Calculated lattice parameter a and Fermi velocity for crystals of space group R-3m that contain molybdenum

Using VASP 6.6.1 at the PW91 level, we have calculated the lattice parameter a and Fermi velocity of 7 crystals of space group R-3m that contain molybdenum, and the table below sets them side by side.

| crystal | a (Å) | mean Fermi velocity (×10⁵ m/s) |
|---|---|---|
| ZrMoN2 | 3.20 | 4.72 |
| NbMo | 3.12 | 5.69 |
| AlMo | 2.84 | 5.62 |
| AgMo | 2.77 | 5.84 |
| IrMo | 2.77 | 6.15 |
| CuMo | 2.68 | 5.73 |
| NiMo | 2.68 | 4.05 |

Comparing the Fermi velocity with the lattice parameter a, we find no clear pattern connecting the two for these crystals.